### Calculated elastic constant C33, elastic constant C44 and band gap of crystals of space group R-3m

The following table gives calculated values for 8 crystals of space group R-3m. The elastic constant C33, elastic constant C44 and band gap were computed with LDA, and all runs were performed with GPAW.

\begin{tabular}{lrrr}
\hline
crystal & C33 (GPa) & C44 (GPa) & band gap (eV) \\
\hline
SrCdO2 & 178.04 & 43.30 & 1.79 \\
Si3Ge & 187.31 & 54.76 & 0.30 \\
RbScSe2 & 92.64 & 32.73 & 1.13 \\
NaTlF4 & 92.44 & 31.51 & 2.75 \\
KLaO2 & 99.78 & 28.83 & 3.60 \\
AlAuO2 & 548.19 & 35.01 & 0.69 \\
SiGe & 177.98 & 52.09 & 0.32 \\
RbYS2 & 92.22 & 33.01 & 2.00 \\
\hline
\end{tabular}

- On the whole, band gap and elastic constant C44 move in opposite directions across the table, although individual crystals depart from this.
- The comparison of SrCdO2 with RbScSe2 runs against this tendency. Although the band gap of SrCdO2 is larger, at 1.79 eV compared with 1.13 eV, its elastic constant C44 of 43.30 GPa is higher than the 32.73 GPa of RbScSe2.
- The band gap ranges from 0.30 eV for Si3Ge to 3.60 eV for KLaO2.

Band gaps calculated with LDA are usually smaller than measured ones.